Below are the mean nearest-neighbour distance and net spin moment per atom of 9 crystals that contain cobalt. They were calculated with PBE. The program was the unnamed code.

| crystal | mean nearest-neighbour distance (Å) | net moment per atom (μB) |
|---|---|---|
| Co3NiPt4 (Im-3m) | 2.61 | 1.03 |
| Co3Ni2Pd2 (I4mm) | 2.52 | 1.00 |
| Co5AgPd (P2_1/m) | 2.49 | 1.26 |
| FeCo7Ni8 (Fmmm) | 2.46 | 1.25 |
| AlCo8Mo3 (R3m) | 2.45 | 0.45 |
| CrCoAs (P-62m) | 2.40 | 1.05 |
| Co2B (I4/mcm) | 2.13 | 0.69 |
| Sc2ZrCoO6 (Fm-3m) | 2.03 | 0.05 |
| FeCoB2 (Pbcm) | 1.98 | 0.25 |

- Where the net spin moment per atom is larger, the mean nearest-neighbour distance is usually larger too.
- Co5AgPd and Co3NiPt4 go against this tendency. The net spin moment per atom of Co5AgPd is larger, at 1.26 μB against 1.03 μB. Yet its mean nearest-neighbour distance is smaller, at 2.49 Å against 2.61 Å.
- 3 crystals in the table contain nickel. Their mean net spin moment per atom is 1.09 μB. The mean for the other crystals is 0.62 μB.
- Among these crystals, the net spin moment per atom is largest for Co5AgPd (1.26 μB). It is smallest for Sc2ZrCoO6 (0.05 μB).